**Calculated minimum direct gap, maximum zone-centre phonon frequency without LO shift and minimum optical phonon frequency of crystals of space group Fm-3m**

Calculations with optB88-vdW in SIESTA have given us the minimum direct gap, maximum zone-centre phonon frequency without LO shift and minimum optical phonon frequency of 8 crystals of space group Fm-3m, which are set out in the table below.

| crystal | minimum direct gap (eV) | max. phonon at Γ, no LO shift (cm⁻¹) | min. optical phonon at Γ (cm⁻¹) |
|---|---|---|---|
| Sr2ScNbO6 | 2.662 | 840.1 | -145.65 |
| Ba2ZrPbO6 | 1.751 | 733.1 | -102.08 |
| Mg2OsH6 | 3.401 | 2090.0 | -164.36 |
| Na3As | 0.229 | 182.2 | 95.34 |
| Ba2TiPbO6 | 1.027 | 701.6 | -27.43 |
| BaSrZr2O6 | 3.170 | 811.9 | -138.92 |
| BaSrHf2O6 | 3.612 | 832.4 | -125.59 |
| NbAlPb2O6 | 2.777 | 786.3 | 41.16 |

The largest minimum direct gap in the table belongs to BaSrHf2O6 (3.612 eV), and the smallest to Na3As (0.229 eV). Looking across the table, the maximum zone-centre phonon frequency without LO shift and the minimum direct gap mostly move together, so that a higher maximum zone-centre phonon frequency without LO shift usually comes with a larger minimum direct gap. The comparison between Sr2ScNbO6 and BaSrZr2O6 runs the other way. Although the maximum zone-centre phonon frequency without LO shift of Sr2ScNbO6 is higher, at 840.1 cm⁻¹ against 811.9 cm⁻¹, its minimum direct gap is smaller, at 2.662 eV against 3.170 eV. The mean minimum direct gap of the 3 crystals that contain strontium is 3.148 eV. The crystals that remain have a mean minimum direct gap of 1.837 eV. For the phonon frequencies collected here, a negative number marks an imaginary frequency. When one appears, the structure in this form is not a stable one.